This section reports calculated distance to the site's neighbours and change in volume per atom for 10 selenium-doped crystals. All values were obtained with PET-OMAD-S as implemented in UPET 0.3.1.

```
crystal   crystal structure                                                                defect  mean distance to neighbours (Å)  change in volume (%)
InAs              rock salt                                            Se-doped, cell of 32 atoms                             2.87                   0.2
Mg2AsCl                P3m1  Se-doped, −1.2% biaxial strain in the (0001) plane, cell of 36 atoms                             2.51                   0.4
TiN               rock salt                                            Se-doped, cell of 32 atoms                             2.36                   5.2
BeGeAs2                 R3m                                            Se-doped, cell of 28 atoms                             2.50                   0.6
SiAs2                  Pa-3                                            Se-doped, cell of 24 atoms                             2.57                   0.5
CdTe                 P3_121                                            Se-doped, cell of 24 atoms                             2.69                  −1.6
CaCu2S2               P-3m1                                            Se-doped, cell of 45 atoms                             2.47                   0.8
InP                    Imm2   Se-doped, −1.2% biaxial strain in the (110) plane, cell of 32 atoms                             2.71                   0.6
Te                   P3_221                                            Se-doped, cell of 27 atoms                             2.74                  −0.9
In4SbAs3              P-43m                                            Se-doped, cell of 32 atoms                             2.74                  −0.8
```

At the two ends of the range in change in volume per atom are Se-doped CdTe, with −1.6 %, and Se-doped TiN, with 5.2 %. A larger distance to the site's neighbours mostly goes together with a smaller change in volume per atom in this table. Not every pair follows the trend, however. Se-doped InAs has a larger distance to the site's neighbours than Se-doped CdTe, with 2.87 Å compared with 2.69 Å, but its change in volume per atom of 0.2 % is larger than the −1.6 % of Se-doped CdTe.